Here we collect calculated density of states near the Fermi level, mean nearest-neighbour distance and formation energy for 11 crystals that contain tin. The calculations used rVV10 and were run in the unnamed code. Unlike the other columns, the mean atomic mass follows from the chemical formula and needs no calculation.

```
crystal    structure  DOS within 0.2 eV of the Fermi level (states/eV per atom)  mean nearest-neighbour distance (Å)  mean atomic mass (u)  formation energy (eV/atom)
Sn3Te5Se          R3                                                      0.579                               3.0002                119.23                       -0.15
CdSnS2        P4/mmm                                                      0.180                               2.8527                 73.81                       -0.60
CuSn       NiAs type                                                      0.341                               2.6583                 91.13                       -0.01
MoSn2Se6        C2/m                                                      0.498                               2.6554                 89.69                       -0.28
NbSnSe2S2      P-3m1                                                      0.415                               2.6309                 72.28                       -0.62
WSnSe2S2        P3m1                                                      0.278                               2.5937                 87.44                       -0.31
TaSn2S6        P-3m1                                                      0.267                               2.5761                 67.86                       -0.67
ZrGeSnC          R3m                                                      0.390                               2.3567                 73.64                        0.17
Mo3GeSnC3       P3m1                                                      0.454                               2.2386                 64.40                        0.35
SnC             P3m1                                                      0.235                               2.0884                 65.36                        1.19
CuSnO2        P4/nmm                                                      0.354                               2.0445                 53.56                       -0.98
```

The formation energy ranges from -0.98 eV/atom for CuSnO2 to 1.19 eV/atom for SnC. For this set of crystals, the formation energy does not follow the density of states near the Fermi level in any obvious way. Calculations of this kind do not tell us whether all of these crystals can actually be made, and some of them exist only on paper.